**Table of formation energy and mean nearest-neighbour distance, crystals of space group P3m1**

The table below lists formation energy and mean nearest-neighbour distance for 9 crystals of space group P3m1, calculated with SevenNet-l3i5 in SevenNet 0.13.0. The average atomic mass column is taken from the chemical formula, not computed.

```
crystal      formation energy (eV/atom)  mean nearest-neighbour distance (Å)  mean atomic mass (u)
ScGaBN3                          -0.651                               1.7854                    28
Si2SnC3                           0.368                               1.8153                    35
WMoSi2C4                          0.176                               1.9304                    48
Hf3Ti3Si2C4                      -0.868                               2.2922                    65
GaInBAs3                          0.053                               2.3260                    70
ZnCdSeS                          -0.681                               2.4890                    72
MnCd4S5                          -0.625                               2.5247                    66
GaInAs2                          -0.264                               2.5565                    84
MgZnTe2                          -0.669                               2.7337                    86
```

The mean nearest-neighbour distance of MgZnTe2 is the largest in the set (2.7337 Å), and that of ScGaBN3 is the smallest (1.7854 Å). Sorting by mean atomic mass roughly sorts by mean nearest-neighbour distance as well, with a higher mean atomic mass usually meaning a larger mean nearest-neighbour distance. GaInBAs3 and MnCd4S5 do not fit the tendency. The mean atomic mass of GaInBAs3 is higher (70 u against 66 u), while its mean nearest-neighbour distance is smaller (2.3260 Å against 2.5247 Å).